This table covers Fermi velocity and density of states near the Fermi level for 9 crystals that contain titanium. The numbers come from calculations. They were run in Quantum ESPRESSO with PBEsol. A separate method was used for the structures. They were relaxed with PBE first. The mean atomic mass is not a calculated result. It follows from the formula.

```
crystal,mean atomic mass (u),mean Fermi velocity (×10⁵ m/s),DOS within 0.2 eV of the Fermi level (states/eV per atom)
TiC (rock salt),29.94,5.62,0.15
ZrTiC2 (R-3m),40.78,5.45,0.16
TiWN (P3m1),81.90,5.25,0.42
TiGe2 (I4/mmm),64.38,4.25,0.92
TiNbSiC (R3m),45.22,4.07,0.61
TiTa (CsCl type),114.41,3.65,2.06
TiS (NiAs type),39.96,2.71,0.61
TiSe (NiAs type),63.42,2.40,0.62
Ti3Mn (Cmmm),49.63,2.25,1.48
```

The density of states near the Fermi level and the Fermi velocity tend to move in opposite directions. A higher density of states near the Fermi level usually comes with a lower Fermi velocity. Not every pair fits. TiGe2 has the higher density of states near the Fermi level, 0.92 states/eV per atom compared with 0.61 states/eV per atom for TiS. Its Fermi velocity, 4.25 ×10⁵ m/s, is higher than the 2.71 ×10⁵ m/s of TiS.

Among these crystals, TiC has the highest Fermi velocity. Ti3Mn has the lowest one. Group the crystals by whether they contain carbon. The 3 that do average 5.05 ×10⁵ m/s in Fermi velocity. The others average 3.42 ×10⁵ m/s. TiNbSiC and TiSe have nearly the same density of states near the Fermi level: 0.61 states/eV per atom and 0.62 states/eV per atom. Their Fermi velocity differs clearly: 4.07 ×10⁵ m/s and 2.40 ×10⁵ m/s.